A comparison of maximum atomic spin moment and maximum gap near the Fermi level in point defects in crystals that contain oxygen

The table gives calculated values of the maximum atomic spin moment and maximum gap near the Fermi level for 14 point defects in crystals that contain oxygen. The calculations were done in VASP with AM05. For the relaxation of the crystal structures, r2SCAN was used, a different method from the one behind these values.

| crystal | crystal structure | defect | max. spin moment of an atom (μB) | max. gap near the Fermi level (eV) |
|---|---|---|---|---|
| BaSnP2O8 | C2/m | 12.5% Si | 0.44 | 3.92 |
| Sr2SnO4 | Cmce | Ga-doped, cell of 28 atoms | 0.17 | 3.09 |
| Lu4S5O | C2 | 20% As | 0.28 | 0.96 |
| TiNiO3 | R-3 | Ga-doped, cell of 40 atoms | 1.43 | 0.58 |
| ZrO2 | P2_1/c | 25% Lu | 0.23 | 3.61 |
| Ga2O3 | R-3c | 4.17% N | 0.50 | 1.70 |
| In2Si2O7 | C2/m | Pb-doped, cell of 33 atoms | 0.25 | 2.11 |
| CsBe2BO3F2 | R32 | Cl-doped, cell of 36 atoms | 0.26 | 5.85 |
| KNbO3 | Amm2 | N-doped, cell of 40 atoms | 0.47 | 1.30 |
| Si3SnO8 | Immm | Bi-doped, cell of 48 atoms | 0.24 | 1.73 |
| InBiO3 | R3c | Ge-doped, cell of 40 atoms | 0.33 | 1.83 |
| MgSb2O6 | P4_2/mnm | N-doped, cell of 36 atoms | 0.57 | 0.76 |
| LiNbO3 | R3c | Pb-doped, cell of 40 atoms | 0.14 | 2.54 |
| YTaO4 | P2/c | Sn-doped, cell of 24 atoms | 0.21 | 4.08 |

Crystals with a larger maximum gap near the Fermi level mostly have a smaller maximum atomic spin moment, although this is a tendency and not a strict rule. An exception is BaSnP2O8 with 12.5% Si: its maximum gap near the Fermi level is larger than that of Bi-doped Si3SnO8 (3.92 eV against 1.73 eV), yet its maximum atomic spin moment is larger (0.44 μB against 0.24 μB).